MS2 calculations with VASP were performed for 15 crystals of three elements, and the resulting net spin moments per atom are given in the table. The crystal structures had been relaxed beforehand with PBEsol. The values of the mean atomic mass are derived from the composition alone and are not results of the calculations.

```
crystal,structure,net moment per atom (μB),mean atomic mass (u)
Dy3AlN,Pm-3m,2.9,105.70
Fe2CoPd,Pmma,2.0,69.26
Er3AlN,Pm-3m,1.7,108.55
Mn2SiO4,spinel,1.4,28.85
MnFePd6,P4/mmm,1.2,93.66
Co7Pd6Pt,P4/mmm,1.1,89.01
MnPd2As,Heusler,1.1,85.67
Co3Cu2Ru,Pmmm,1.0,67.49
MgMn4O8,R-3m,0.8,28.62
Co2SiGe,Pmn2_1,0.2,54.65
TaCrN2,P-6m2,0.2,65.24
FeNiB2,Imma,0.2,34.04
LaFeO3,cubic perovskite,0.2,48.55
FeCuO2,C2/m,0.0,37.85
NaCr2O4,I4_1/amd,0.0,27.28
```

For the 3 crystals that contain nitrogen, the net spin moment per atom averages 1.6 μB, against 0.8 μB for all other entries. In most cases, the mean atomic mass is higher where the net spin moment per atom is larger. An exception is provided by Mn2SiO4 and TaCrN2: Mn2SiO4 has the larger net spin moment per atom (1.4 μB against 0.2 μB), yet its mean atomic mass is lower (28.85 u against 65.24 u).